We calculated the density of states near the Fermi level and Fermi velocity of 7 crystals that contain tin. The method was LDA. The program was GPAW. The results are collected in the table below. Before these calculations, the structures were relaxed. The method used for that step was rev-vdW-DF2. The mean atomic mass was not computed by the program. It is simply worked out from the formula.

<table>
<tr><th>crystal</th><th>structure</th><th>DOS within 0.2 eV of the Fermi level (states/eV per atom)</th><th>mean Fermi velocity (×10⁵ m/s)</th><th>mean atomic mass (u)</th></tr>
<tr><td>SnPbSbH</td><td>Amm2</td><td>0.40</td><td>10.16</td><td>112.17</td></tr>
<tr><td>CdSnTeSe</td><td>R3m</td><td>0.18</td><td>5.14</td><td>109.42</td></tr>
<tr><td>SnTeSe</td><td>P3m1</td><td>0.56</td><td>7.43</td><td>108.43</td></tr>
<tr><td>SnSe</td><td>NiAs type</td><td>0.18</td><td>6.23</td><td>98.84</td></tr>
<tr><td>SnPbNF</td><td>Pmm2</td><td>0.21</td><td>4.28</td><td>89.73</td></tr>
<tr><td>ZnSnSe2</td><td>P4mm</td><td>0.30</td><td>4.98</td><td>85.51</td></tr>
<tr><td>ZnSnN2</td><td>P-6m2</td><td>0.22</td><td>2.88</td><td>53.03</td></tr>
</table>

Let us start with the Fermi velocity. SnPbSbH has the highest Fermi velocity in the table, at 10.16 ×10⁵ m/s. ZnSnN2 has the lowest, at 2.88 ×10⁵ m/s. Now compare the Fermi velocity with the mean atomic mass. Crystals with a higher Fermi velocity mostly have a higher mean atomic mass as well. This is a tendency, not a strict rule. The trend has exceptions, and SnTeSe and CdSnTeSe are one example. SnTeSe has a higher Fermi velocity than CdSnTeSe (7.43 ×10⁵ m/s versus 5.14 ×10⁵ m/s). Still, the mean atomic mass of SnTeSe is lower (108.43 u versus 109.42 u).